The table below lists the density of states near the Fermi level and net spin moment per atom of 9 films with (100) faces, all calculated with revPBE in SIESTA. The crystal structures were relaxed beforehand with PBEsol, a different method from the one used for these values.

```
crystal            crystal structure                     film  DOS within 0.2 eV of the Fermi level (states/eV per atom)  net moment per atom (μB)
Fe4Ni(100)                      C2/m                   11.5 Å                                                       0.94                      2.24
FeCoNi(100)                     I4mm                    6.1 Å                                                       0.96                      1.74
SrFe2O3(100)                    Cmmm                    7.7 Å                                                       0.64                      1.00
NbFeO4(100)                     Cmmm                   13.0 Å                                                       0.37                      0.75
Mg3Fe3Br2F10(100)                  –  10 Å, Br at the surface                                                       0.56                      0.65
CrNi3(100)                    I4/mmm                    5.2 Å                                                       1.47                      0.48
ZrTiCoSi2(100)                 I-4m2                    5.6 Å                                                       0.78                      0.21
NiCu(100)                       C2/m                    4.0 Å                                                       1.17                      0.12
TiNbO4(100)                    I-4m2                    3.9 Å                                                       0.37                      0.00
```

The density of states near the Fermi level does not follow the net spin moment per atom in any clear way across these crystals.